None of the numbers in this table were measured. They are the lattice parameter a and elastic constant C44 of 10 crystals with the Heusler structure that contain nickel, computed with MACE-MPA-0 in MACE.

\begin{tabular}{lrr}
\hline
crystal & a (Å) & C44 (GPa) \\
\hline
FeCoNi2 & 5.6729 & 141.7 \\
Al2CoNi & 5.7380 & 121.6 \\
FeNi2Rh & 5.8351 & 104.2 \\
TiZn2Ni & 6.0011 & 101.2 \\
MnNi2Sn & 6.0666 & 93.7 \\
LiNi2Sn & 5.9947 & 76.8 \\
MgInNi2 & 6.1926 & 75.5 \\
ScZn2Ni & 6.1971 & 54.9 \\
Ni2AuSb & 6.2299 & 14.8 \\
Ni2AgGe & 5.9799 & 2.9 \\
\hline
\end{tabular}

The lattice parameter a ranges from 5.6729 Å for FeCoNi2 up to 6.2299 Å for Ni2AuSb. There is a general tendency in the table for a larger lattice parameter a to go along with a lower elastic constant C44. One exception is MnNi2Sn. Its lattice parameter a of 6.0666 Å is larger than the 5.9799 Å of Ni2AgGe, but its elastic constant C44, at 93.7 GPa, is higher than that of Ni2AgGe, at 2.9 GPa.